# The density, mean nearest-neighbour distance and maximum zone-centre phonon frequency without LO shift of crystals of four elements

Using SevenNet-0 in SevenNet, we calculated the density, mean nearest-neighbour distance and maximum zone-centre phonon frequency without LO shift of 10 crystals of four elements, and the results are collected in the table below. Unlike the other columns, the mean atomic mass was not calculated but simply read off the chemical formula.

| crystal | density (g/cm³) | mean atomic mass (u) | mean nearest-neighbour distance (Å) | max. phonon at Γ, no LO shift (cm⁻¹) |
|---|---|---|---|---|
| HfTiNbN3 (P3m1) | 9.3 | 60 | 2.1751 | 564.1 |
| Sr2NbSbO6 (Pmm2) | 4.9 | 49 | 2.0755 | 735.1 |
| TaNbPb2O6 (P4/mmm) | 9.5 | 78 | 2.1937 | 530.1 |
| TiNbSi2Ge2 (C2) | 6.1 | 57 | 2.6176 | 288.1 |
| Ag6BrClO2 (P4/mmm) | 7.3 | 79 | 2.4207 | 361.9 |
| MgScGaC2 (P-4m2) | 3.6 | 33 | 2.2909 | 516.5 |
| NaNiCuS2 (P3m1) | 4.1 | 42 | 2.4001 | 269.1 |
| Sr3Hf2TiO9 (P-3m1) | 6.6 | 54 | 2.1811 | 827.0 |
| Sr2CeWS6 (P4/mmm) | 4.5 | 69 | 2.6252 | 383.8 |
| La2AlRuO6 (R-3) | 6.9 | 50 | 2.0366 | 667.5 |

- The maximum zone-centre phonon frequency without LO shift spans the range from 269.1 cm⁻¹ for NaNiCuS2 to 827.0 cm⁻¹ for Sr3Hf2TiO9.
- A higher maximum zone-centre phonon frequency without LO shift tends to go with a smaller mean nearest-neighbour distance in this table.
- One pair that breaks the pattern is Sr2CeWS6 and NaNiCuS2. Although Sr2CeWS6 has a higher maximum zone-centre phonon frequency without LO shift (383.8 cm⁻¹, compared with 269.1 cm⁻¹ for NaNiCuS2), its mean nearest-neighbour distance is larger (2.6252 Å, compared with 2.4001 Å).
- Among the 5 crystals that contain oxygen, the mean maximum zone-centre phonon frequency without LO shift comes to 624.3 cm⁻¹, whereas the other crystals average 404.3 cm⁻¹.

Not all of these crystals have necessarily been made, and calculations like these cannot show whether they can be. Some exist only in theory.